Calculated values (PBE, VASP 6.6.1) of the formation energy, net spin moment per atom and volume per atom are tabulated for 12 crystals of space group Fm-3m. Unlike the other columns, the mean atomic mass is fixed by the formula.

```
crystal       formation energy (eV/atom)  net moment per atom (μB)  volume per atom (Å³)  mean atomic mass (u)
Mn16Cr6SiGe6                       0.069                     0.457                 13.43                    57
Fe21Re2C6                          0.028                     1.175                  9.83                    56
Nb6Zn16FeCo6                      -0.011                     0.115                 14.18                    69
Mn2Be6FeNi20                      -0.108                     0.486                 10.41                    48
V6Ru16AsP6                        -0.213                     0.000                 13.64                    75
V3Co20B6                          -0.275                     0.440                  9.69                    48
V6Ni16Si6Ge                       -0.429                     0.271                 11.73                    51
Hf6Al16Co7                        -0.545                     0.001                 14.84                    66
Zr6Ga6Ni16Ge                      -0.552                     0.000                 13.72                    68
Zr6Al16Co7                        -0.576                     0.066                 15.06                    48
Zr6Ni16Si7                        -0.775                     0.000                 12.95                    58
MnNi6O8                           -0.789                     0.911                  9.86                    36
```

The 3 crystals that contain zirconium have a mean net spin moment per atom of 0.022 μB, the others one of 0.428 μB. Crystals with a larger net spin moment per atom mostly have a lower mean atomic mass. Mn16Cr6SiGe6 and Zr6Al16Co7 run against this. Mn16Cr6SiGe6 has the larger net spin moment per atom (0.457 μB against 0.066 μB), but its mean atomic mass, 57 u, is higher than the 48 u of Zr6Al16Co7.

Calculations like these leave open whether all of the crystals can be made, and some of them exist only on paper.